Comparison of crystals that contain iron by maximum zone-centre phonon frequency without LO shift, Young's modulus and elastic constant C44

All values below come from PET-OMat-S calculations in UPET and give the maximum zone-centre phonon frequency without LO shift, Young's modulus and elastic constant C44 of 10 crystals that contain iron.

```
crystal	structure	max. phonon at Γ, no LO shift (cm⁻¹)	Young's modulus (GPa)	C44 (GPa)
Fe2Co3Pt3	P4mm	241.36	220	121.70
Al2Fe6Si3Sn	P3m1	437.93	225	66.92
FeCo2Cu	P4/mmm	272.63	201	127.61
Zr2FeCu3	R-3m	310.45	115	56.08
MnFeSb	P-62m	264.48	53	35.29
ZrFePdSi2	I-4m2	497.58	203	76.68
Fe3Pd	P-3m1	271.26	214	67.02
SrMnFeSbO6	R3	589.57	160	64.50
FeSi	P2_13	467.53	342	150.52
ScFe5Sn2C2	I4/mmm	672.65	147	35.02
```

As a rule, where the Young's modulus is higher, the elastic constant C44 is higher too. Compare Al2Fe6Si3Sn with FeCo2Cu: the Young's modulus of Al2Fe6Si3Sn is higher at 225 GPa (against 201 GPa), but its elastic constant C44 of 66.92 GPa is lower than the 127.61 GPa of FeCo2Cu. The highest Young's modulus belongs to FeSi (342 GPa), the lowest to MnFeSb (53 GPa). The elastic constant C44 of FeCo2Cu, 127.61 GPa, differs clearly from that of ZrFePdSi2, 76.68 GPa, although their Young's moduli are close (201 GPa and 203 GPa).